In this exercise we look at 12 films that contain aluminium. For each one, the mean nearest-neighbour distance and surface energy were calculated with PET-OMat-S, using UPET 0.3.1.

| crystal | crystal structure | film | mean nearest-neighbour distance (Å) | surface energy (J/m²) |
|---|---|---|---|---|
| Al3In2SbAs4(11-20) | R3m | 4.3 Å | 2.4941 | 0.428 |
| Al3SbAs2(11-20) | P3m1 | 4.1 Å | 2.4602 | 0.491 |
| AlGa2As2P(010) | Imm2 | 4.0 Å | 2.3744 | 0.528 |
| Al4GaSb2As3(11-20) | R3m | 6.3 Å | 2.5099 | 0.592 |
| Al2O3(100) | C2/m | 11.5 Å | 1.7994 | 0.624 |
| SrAl2Si2(11-20) | P-3m1 | 4.2 Å | 2.6103 | 0.716 |
| AlAg(10-11) | R-3m | 10.2 Å | 2.7125 | 0.852 |
| TiTaAl4(100) | P2/m | 12.1 Å | 2.7191 | 1.653 |
| TiNbAl6(010) | C2/m | 3.8 Å | 2.6405 | 1.737 |
| Hf2AlN(11-20) | P6_3/mmc | 7.9 Å | 2.3089 | 1.919 |
| AlN(10-10) | wurtzite | 8.0 Å | 1.8310 | 2.139 |
| Sc2AlN3(10-10) | P-3m1 | 10.8 Å | 2.0387 | 2.771 |

Of all the crystals listed, TiTaAl4(100) has the largest mean nearest-neighbour distance, 2.7191 Å, while Al2O3(100) has the smallest, 1.7994 Å. The mean nearest-neighbour distance and the surface energy do not seem to follow each other here in any clear way. Look at SrAl2Si2(11-20) next to TiNbAl6(010): a mean nearest-neighbour distance of 2.6103 Å against 2.6405 Å is hardly a difference, but a surface energy of 0.716 J/m² against 1.737 J/m² clearly is.